## Computed density of states near the Fermi level, defect formation energy and maximum shift of a host atom: point defects in crystals that contain zirconium

For 7 point defects in crystals that contain zirconium, density of states near the Fermi level, defect formation energy and maximum shift of a host atom were calculated with PBE in Quantum ESPRESSO and are tabulated below.

```json
[
  {"crystal": "ZrHfC2", "crystal structure": "R-3m", "defect": "Hf interstitial, cell of 29 atoms", "DOS within 0.4 eV of the Fermi level (states/eV per atom)": 0.24, "defect formation energy (eV)": 10.15, "max. shift of a host atom (Å)": 0.455},
  {"crystal": "Zr3CN2", "crystal structure": "P-3m1", "defect": "N vacancy, cell of 23 atoms", "DOS within 0.4 eV of the Fermi level (states/eV per atom)": 0.31, "defect formation energy (eV)": 3.13, "max. shift of a host atom (Å)": 0.060},
  {"crystal": "Zr3TiN4", "crystal structure": "Pm-3m", "defect": "Zr-on-Ti antisite, cell of 32 atoms", "DOS within 0.4 eV of the Fermi level (states/eV per atom)": 0.36, "defect formation energy (eV)": -0.39, "max. shift of a host atom (Å)": 0.046},
  {"crystal": "Zr3CN", "crystal structure": "R3c", "defect": "N vacancy, cell of 29 atoms", "DOS within 0.4 eV of the Fermi level (states/eV per atom)": 0.63, "defect formation energy (eV)": 3.45, "max. shift of a host atom (Å)": 0.092},
  {"crystal": "ZrTiH2", "crystal structure": "P-4m2", "defect": "Zr vacancy, cell of 31 atoms", "DOS within 0.4 eV of the Fermi level (states/eV per atom)": 0.66, "defect formation energy (eV)": 2.76, "max. shift of a host atom (Å)": 0.146},
  {"crystal": "ZrOs2", "crystal structure": "P6_3/mmc", "defect": "Zr-on-Os antisite (6-fold site), cell of 36 atoms", "DOS within 0.4 eV of the Fermi level (states/eV per atom)": 0.96, "defect formation energy (eV)": 1.89, "max. shift of a host atom (Å)": 0.083},
  {"crystal": "ZrHf", "crystal structure": "WC type", "defect": "Hf vacancy, cell of 35 atoms", "DOS within 0.4 eV of the Fermi level (states/eV per atom)": 1.05, "defect formation energy (eV)": 2.22, "max. shift of a host atom (Å)": 0.030}
]
```

The maximum shift of a host atom spans from 0.030 Å for the Hf vacancy in ZrHf to 0.455 Å for the Hf interstitial in ZrHfC2. Broadly, a crystal with a higher defect formation energy also has a larger maximum shift of a host atom. This does not hold for the N vacancy in Zr3CN2 and the Zr vacancy in ZrTiH2. Although the N vacancy in Zr3CN2 has the higher defect formation energy (3.13 eV against 2.76 eV), its maximum shift of a host atom of 0.060 Å is smaller than the 0.146 Å of the Zr vacancy in ZrTiH2.